Here are calculated values for 10 point defects in crystals that contain aluminium, covering maximum shift of a host atom and maximum gap near the Fermi level, obtained with PBEsol using VASP.

```
crystal	crystal structure	defect	max. shift of a host atom (Å)	max. gap near the Fermi level (eV)
Al7Sb3As4	R3m	As interstitial, cell of 43 atoms	1.2	0.389
NaAl3H6Se2O14	R-3m	O vacancy (2-fold site), cell of 25 atoms	0.3	3.344
AlIn2As3	I-4m2	Al vacancy, cell of 29 atoms	0.3	0.247
AlGa2AsP2	P3m1	Al interstitial, cell of 25 atoms	0.3	0.409
HfTiAl4O10	Amm2	Al vacancy (site 1 of 2), cell of 47 atoms	0.3	2.346
LaAlO3	Cmcm	Al vacancy (site 2 of 2), cell of 29 atoms	0.3	3.986
AlGaIn2P4	I-4	In vacancy (site 1 of 2), cell of 31 atoms	0.1	1.093
Al5GaAs6	Pmm2	Al vacancy (site 1 of 3), cell of 23 atoms	0.3	0.850
YAlO3	R32	Y-on-Al antisite, cell of 40 atoms	0.3	4.233
Al2GaSbP2	P3m1	Ga vacancy, cell of 23 atoms	0.2	0.393
```

In this table the maximum shift of a host atom and the maximum gap near the Fermi level show no clear relation to each other. Of all the entries, the Y-on-Al antisite in YAlO3 shows the largest maximum gap near the Fermi level (4.233 eV) and the Al vacancy in AlIn2As3 the smallest (0.247 eV).